This file holds formation energy and net spin moment per atom for 12 crystals that contain vanadium. The values come from PBE calculations run in VASP.

\begin{tabular}{lrr}
\hline
crystal & formation energy (eV/atom) & net moment per atom (μB) \\
\hline
V5W5Si6 (Cm) & -0.39 & 0.00 \\
V4Fe4Ge7 (I4/mmm) & -0.17 & 0.00 \\
NbV2Co4B7 (Cmcm) & -0.54 & 0.06 \\
NbV2RuO8 (C2/m) & -2.14 & 0.08 \\
Sc3V2Si3 (P6\_3/mcm) & -0.68 & 0.00 \\
TaNbVMoS8 (Pmmm) & -0.73 & 0.11 \\
Ti3V2Si3 (P6\_3/mcm) & -0.75 & 0.00 \\
HfV2WO8 (Pmmm) & -2.45 & 0.28 \\
HfTiVMoO8 (P2) & -2.64 & 0.23 \\
Ti4V3Mn5 (Amm2) & -0.23 & 0.00 \\
Ti9V4Si (P6\_3/mmc) & -0.09 & 0.00 \\
TaV4CrO12 (Cmmm) & -2.40 & 0.39 \\
\hline
\end{tabular}

Among these crystals, the formation energy of Ti9V4Si is highest, at −0.09 eV/atom. The formation energy of HfTiVMoO8 is lowest, at −2.64 eV/atom. Sorting by net spin moment per atom roughly reverses the order by formation energy. Crystals with a larger net spin moment per atom mostly have a lower formation energy. Compare NbV2Co4B7 and Ti3V2Si3. NbV2Co4B7 has the larger net spin moment per atom, 0.06 μB against 0.00 μB. But its formation energy is higher, −0.54 eV/atom against −0.75 eV/atom. Mean formation energy: −2.41 eV/atom for the 4 crystals that contain oxygen, −0.45 eV/atom for the others.